Crystals that contain aluminium: computed longitudinal speed of sound, mean nearest-neighbour distance and Debye temperature

The following longitudinal speed of sound, mean nearest-neighbour distance and Debye temperature of 13 crystals that contain aluminium were calculated with Quantum ESPRESSO 7.5 at the PBEsol level.

```
crystal      structure  longitudinal speed of sound (km/s)  mean nearest-neighbour distance (Å)  elastic Debye temperature (K)
Al2CuAu           P2/m                               4.378                                2.606                            268
AlInP2             R3m                               5.837                                2.406                            375
SrAlGeH           P3m1                               5.106                                2.120                            394
TiAlCu            P3m1                               5.799                                2.648                            406
Al3Ni4Sn         Im-3m                               5.980                                2.542                            436
Al3Co       Cu3Au type                               7.200                                2.659                            550
Ba2TaAlO6       P4/mmm                               6.635                                2.130                            555
Sc2AlGa3N6        P31m                               7.543                                1.943                            567
Al2O3             C2/m                               9.580                                1.793                            836
YAl3N4            Cmmm                               9.421                                2.081                            859
Al2GaBN4          Pmm2                               9.861                                1.805                            888
ScAlN2          P4/nmm                              10.400                                2.015                            983
AlN          NiAs type                              11.166                                2.038                           1100
```

The mean nearest-neighbour distances span 1.793 Å (Al2O3) to 2.659 Å (Al3Co). Where the longitudinal speed of sound is higher, the mean nearest-neighbour distance is mostly smaller. The tendency does not hold for Al3Co and SrAlGeH. With a higher longitudinal speed of sound (7.200 km/s against 5.106 km/s), Al3Co still has a larger mean nearest-neighbour distance (2.659 Å against 2.120 Å). The same deviation occurs for AlN and Al2O3. With a longitudinal speed of sound of 11.166 km/s against 9.580 km/s, AlN has the higher longitudinal speed of sound, while its mean nearest-neighbour distance (2.038 Å) is larger than that of Al2O3 (1.793 Å).